Below you'll find mean nearest-neighbour distance and band gap of 14 crystals of space group P6_3mc, as calculated with LDA in SIESTA. Mean atomic masses are taken from the formulas rather than calculated.

| crystal | mean nearest-neighbour distance (Å) | mean atomic mass (u) | band gap (eV) |
|---|---|---|---|
| SiGeO4 | 1.625 | 27.5 | 4.19 |
| NbS2 | 2.457 | 52.3 | 0.00 |
| VSeS | 2.368 | 54.0 | 0.00 |
| MgZnSe2 | 2.469 | 61.9 | 1.70 |
| NbSeS | 2.497 | 68.0 | 0.00 |
| GeSe | 2.568 | 75.8 | 0.00 |
| CuTe | 2.496 | 95.6 | 0.00 |
| TaSeS | 2.490 | 97.3 | 0.00 |
| WSeS | 2.443 | 98.3 | 0.72 |
| HfTeS | 2.630 | 112.7 | 0.00 |
| WTeS | 2.514 | 114.5 | 0.34 |
| HgS | 2.536 | 116.3 | 0.00 |
| SnTe2 | 2.990 | 124.6 | 0.00 |
| HgTe | 2.793 | 164.1 | 0.00 |

Crystals with a higher mean atomic mass mostly have a larger mean nearest-neighbour distance as well, though not in every case. Compare WSeS with NbSeS: WSeS has the higher mean atomic mass, 98.3 u against 68.0 u, while its mean nearest-neighbour distance of 2.443 Å is smaller than the 2.497 Å of NbSeS. No consistent rise or fall of mean nearest-neighbour distance appears down the group: VSeS 2.368 Å, NbSeS 2.497 Å, TaSeS 2.490 Å.